None of the values below were measured. The formation energy, volume per atom and density of these 13 crystals that contain titanium were calculated with PBEsol in VASP 6.6.1. The mean atomic mass is not a result of the calculations. It follows directly from the chemical formula.

\begin{tabular}{lrrrrr}
\hline
crystal & structure & mean atomic mass (u) & formation energy (eV/atom) & volume per atom (Å³) & density (g/cm³) \\
\hline
Ti5Cr2N7 & C2/m & 32 & -1.554 & 9.008 & 5.8 \\
TiAl4Ni & Amm2 & 36 & -0.382 & 14.360 & 4.1 \\
TiVSi2 & R-3m & 39 & -0.272 & 14.997 & 4.3 \\
ZrTiNbN3 & P3m1 & 46 & -1.694 & 10.527 & 7.2 \\
Zr3TiN4 & R-3m & 47 & -1.932 & 11.197 & 7.0 \\
TiNb4CN4 & C2/m & 49 & -1.264 & 10.386 & 7.8 \\
ZrTiSeS3 & Amm2 & 52 & -1.269 & 21.552 & 4.0 \\
Ti2TaNbN4 & R3m & 53 & -1.558 & 9.921 & 8.9 \\
TiV2WSi4 & Pmm2 & 56 & -0.390 & 13.642 & 6.8 \\
Ti2IN & P-6m2 & 59 & -0.681 & 14.870 & 6.6 \\
HfTiNbN3 & Cmcm & 60 & -1.710 & 10.455 & 9.6 \\
TiNiPt2Si4 & Pm & 76 & -0.606 & 14.354 & 8.8 \\
TiPtMo6 & Pm-3 & 102 & -0.123 & 15.329 & 11.1 \\
\hline
\end{tabular}

Where the mean atomic mass is higher, the density is mostly higher too. Ti2IN and TiNb4CN4 go against this tendency. Ti2IN has the higher mean atomic mass (59 u against 49 u), yet its density is lower than that of TiNb4CN4: 6.6 g/cm³ compared with 7.8 g/cm³. Heavier atoms would normally mean higher density, but Ti2IN is less dense than TiNb4CN4 because its atoms take up more room, 14.870 Å³ each against 10.386 Å³. ZrTiSeS3 and Ti2TaNbN4 have nearly the same mean atomic mass, 52 u and 53 u, but clearly different densities: 4.0 g/cm³ and 8.9 g/cm³.